## Computed surface energy and mean nearest-neighbour distance of films that contain tellurium

Using PET-OMat-S+D3(BJ) in UPET 0.3.1, we calculated the surface energy and mean nearest-neighbour distance of 9 films that contain tellurium, which the table below summarizes.

```
crystal             crystal structure    film  surface energy (J/m²)  mean nearest-neighbour distance (Å)
Cd4TeSeS2(010)                     Cm   6.4 Å                  0.421                               2.5638
ZnTe(110)                 zinc blende   6.6 Å                  0.470                               2.6057
ZnCd3Te2Se2(11-20)               P3m1  11.1 Å                  0.280                               2.6243
Zn2HgTe3(11-20)                  P3m1   8.8 Å                  0.346                               2.6438
Hg5Te3Se2(100)                     C2  20.5 Å                  0.369                               2.6704
HgTe(110)                 zinc blende   4.7 Å                  0.233                               2.7722
CdTe(10-10)                  wurtzite  11.9 Å                  0.327                               2.7907
Ag2Te(001)                     P2_1/c  15.2 Å                  0.741                               2.7908
NaSbTe2(11-20)                   R-3m   8.7 Å                  0.456                               2.9129
```

Values of the mean nearest-neighbour distance lie between 2.5638 Å, for Cd4TeSeS2(010), and 2.9129 Å, for NaSbTe2(11-20). Across these crystals, the mean nearest-neighbour distance does not follow the surface energy in any clear way.